The table lists 13 crystals that contain platinum with their density, longitudinal speed of sound and Young's modulus. All values were calculated with PET-OMat-S in UPET.

| crystal | structure | density (g/cm³) | longitudinal speed of sound (km/s) | Young's modulus (GPa) |
|---|---|---|---|---|
| CoNiPd2Pt2 | P2_1/m | 14.2 | 4.43 | 193.49 |
| Ag3Pt | Cu3Au type | 12.6 | 3.66 | 97.97 |
| MnFeNi4Pt2 | I4/mmm | 12.2 | 4.95 | 240.19 |
| Ni7PtSi3Ge | Pm | 9.0 | 4.97 | 112.88 |
| HfCoPtSi2 | Cmme | 11.1 | 5.10 | 207.54 |
| ZrPtGe | half-Heusler | 10.0 | 4.67 | 149.64 |
| Pd4PtRuBi6 | R-3 | 12.0 | 3.21 | 67.32 |
| CoPt | P4/nmm | 15.8 | 4.57 | 237.62 |
| NiPtW | Imm2 | 17.3 | 4.89 | 286.52 |
| CoPt2Si6 | P-3m1 | 7.6 | 5.07 | 92.53 |
| MnNiPdPt | Pmmm | 12.4 | 4.51 | 190.99 |
| Al4AgAu2Pt | P2_1 | 9.7 | 3.95 | 95.17 |
| Al2AuPt | P2_1/c | 11.0 | 3.88 | 97.35 |

The density is highest for NiPtW (17.3 g/cm³) and lowest for CoPt2Si6 (7.6 g/cm³). The density and the Young's modulus tend to rise together. A higher density usually comes with a higher Young's modulus. Ni7PtSi3Ge and Pd4PtRuBi6 are a counterexample. With 12.0 g/cm³ against 9.0 g/cm³, Pd4PtRuBi6 has the higher density. But its Young's modulus is lower: 67.32 GPa, against 112.88 GPa for Ni7PtSi3Ge. The density is almost equal for HfCoPtSi2 (11.1 g/cm³) and Al2AuPt (11.0 g/cm³). The Young's modulus is not: 207.54 GPa for HfCoPtSi2, 97.35 GPa for Al2AuPt. These calculations do not show whether all of these crystals can be made. Some of them exist only on paper.